# A table of band gap and density for crystals that contain selenium

For this table we took 10 crystals that contain selenium and ran r2SCAN calculations in the unnamed plane-wave code to get their band gap and density.

```
crystal        structure  band gap (eV)  density (g/cm³)
Ca4TeSe3           Pm-3m            2.3             3.92
Y4Sb2Se3           P-43m            0.2             4.24
NaCrSe2             R-3m            1.1             4.67
Cd2SeS            Pmn2_1            1.2             5.15
Ge3TeSe2            C2/c            0.2             5.84
Cd3Hg3TeSe2S3       P31m            0.2             6.45
Sn3PbSe4           Pm-3m            0.0             6.57
Nb4Se3S            P-6m2            0.0             7.62
Pb4Se3S             Pmmm            0.6             7.92
TaPbSe2            P-6m2            0.0             9.26
```

TaPbSe2 stood out with the highest density of the set, 9.26 g/cm³, and Ca4TeSe3 with the lowest density, 3.92 g/cm³. As a tendency rather than a strict rule, the crystals with the larger band gaps had the lower densities.

Cd2SeS and Y4Sb2Se3 were among the cases that broke the trend. With 1.2 eV, Cd2SeS had a band gap that was larger than the 0.2 eV of Y4Sb2Se3, and still its density of 5.15 g/cm³ was higher than the 4.24 g/cm³ of Y4Sb2Se3. When we split the table, the 3 crystals that contain lead averaged a density of 7.92 g/cm³ and the rest one of 5.41 g/cm³.